What follows is a table of 11 crystals that contain oxygen with their maximum atomic spin moment and density of states near the Fermi level. None of the values is measured. All were calculated at the PBEsol level using FLEUR. The structures used here were not relaxed with the same method. They had been relaxed earlier with LDA.

```
crystal        structure  max. spin moment of an atom (μB)  DOS within 0.2 eV of the Fermi level (states/eV per atom)
TiMn2AuO4           Pmmm                              4.18                                                      0.213
HfTiVO6             P3m1                              0.92                                                      0.306
SrFeSO2           P4/mmm                              2.74                                                      0.332
VCrO4               Cmmm                              2.01                                                      0.345
Ba2GaFeO4F2       I4/mmm                              3.46                                                      0.387
VMnO4               Cmmm                              2.36                                                      0.482
FeHO2               Cmcm                              0.92                                                      0.607
VFeO4               Cmmm                              1.35                                                      0.671
FeO            rock salt                              3.50                                                      0.700
Mn2FeAuO4           Pmmm                              4.10                                                      0.768
FeO          zinc blende                              3.31                                                      0.960
```

If we set the maximum atomic spin moment against the density of states near the Fermi level, no clear pattern emerges for these crystals. Among the crystals, 4 contain vanadium. Their mean maximum atomic spin moment is 1.66 μB, whereas that of the others is 3.17 μB. By maximum atomic spin moment alone, TiMn2AuO4 (4.18 μB) and Mn2FeAuO4 (4.10 μB) are hard to tell apart. Their densities of states near the Fermi level, 0.213 states/eV per atom and 0.768 states/eV per atom, are clearly different.